**Table of electron affinity, band gap and ionisation energy for films with (110) faces**

Here are 7 films with (110) faces. The columns show electron affinity, band gap and ionisation energy. These are calculated values. The method is r2SCAN+D3(BJ), and the program is GPAW 26.7.0. The structures came from an earlier relaxation. That relaxation used PBEsol.

| crystal | crystal structure | film | electron affinity (eV) | band gap (eV) | ionisation energy (eV) |
|---|---|---|---|---|---|
| AlP(110) | zinc blende | 15.5 Å | 4.5 | 1.543 | 6.010 |
| SiC(110) | zinc blende | 7.7 Å, H-capped | 2.9 | 2.466 | 5.333 |
| CsBr(110) | CsCl type | 15.0 Å | 0.7 | 4.786 | 5.465 |
| ZnSe(110) | zinc blende | 15.9 Å | 3.7 | 2.216 | 5.947 |
| LuAuSn(110) | half-Heusler | 4.6 Å | 3.6 | 0.279 | 3.887 |
| NaCl(110) | rock salt | 9.9 Å | 1.4 | 5.126 | 6.521 |
| GaCuSe2(110) | I-42d | 7.9 Å | 3.8 | 1.445 | 5.292 |

The top value of the ionisation energy belongs to NaCl(110): 6.521 eV. The bottom value belongs to LuAuSn(110): 3.887 eV. A higher ionisation energy mostly goes with a larger band gap. The link is not strict. An exception is AlP(110) compared with SiC(110). Its ionisation energy is higher: 6.010 eV versus 5.333 eV. Its band gap is smaller: 1.543 eV versus 2.466 eV.